I ran PBEsol calculations in the unnamed plane-wave code for 9 crystals of space group P4/mmm that contain arsenic, and the table below gives the shear modulus, elastic constant C33 and density of states near the Fermi level that came out of them.

```
crystal     shear modulus (GPa)  C33 (GPa)  DOS within 0.2 eV of the Fermi level (states/eV per atom)
Mg2AsH                    40.68     156.17                                                        0.1
Li5ZrAs2N                 46.53     212.72                                                        0.1
Li5TiAs2N                 52.45     228.87                                                        0.2
ZrZn4As2P2                36.93     173.96                                                        0.2
GaNi5As                   85.49     272.68                                                        0.2
Zn2AsH                    26.90     140.03                                                        0.3
MgZr2As3Cl                44.51     193.89                                                        0.3
Zr2AsN                    90.08     388.07                                                        0.4
Ni5SiAs                   76.07     254.69                                                        0.6
```

Zr2AsN comes out with the highest shear modulus in the table (90.08 GPa), and Zn2AsH with the lowest shear modulus (26.90 GPa). The elastic constant C33 and the shear modulus broadly go together here, so that a higher elastic constant C33 usually comes with a higher shear modulus. Not every pair fits, though. ZrZn4As2P2 has an elastic constant C33 of 173.96 GPa and Mg2AsH one of 156.17 GPa, so ZrZn4As2P2 is the one with the higher elastic constant C33, and still its shear modulus of 36.93 GPa is lower than the 40.68 GPa of Mg2AsH.